This table covers 9 crystals with the wurtzite structure. Listed are cohesive energies, calculated at the PBEsol level with VASP. Before the calculations, each structure was relaxed with HSE06. The mean atomic mass column is derived from the formula and was not calculated.

\begin{tabular}{lrr}
\hline
crystal & mean atomic mass (u) & cohesive energy (eV/atom) \\
\hline
SiGe & 50 & 4.518 \\
ZnS & 49 & 3.282 \\
ZnO & 41 & 3.939 \\
MgO & 20 & 5.193 \\
BP & 21 & 5.717 \\
SiC & 20 & 6.866 \\
MgTe & 76 & 3.089 \\
BAs & 43 & 5.066 \\
MgS & 28 & 3.959 \\
\hline
\end{tabular}

Mean atomic mass and cohesive energy tend to move in opposite directions: where mean atomic mass is higher, cohesive energy is usually lower. The tendency does not hold for SiGe and ZnO. With mean atomic mass values of 50 u and 41 u, the cohesive energy of SiGe is higher: 4.518 eV/atom against 3.939 eV/atom. SiC has the highest cohesive energy, 6.866 eV/atom, and MgTe the lowest, 3.089 eV/atom.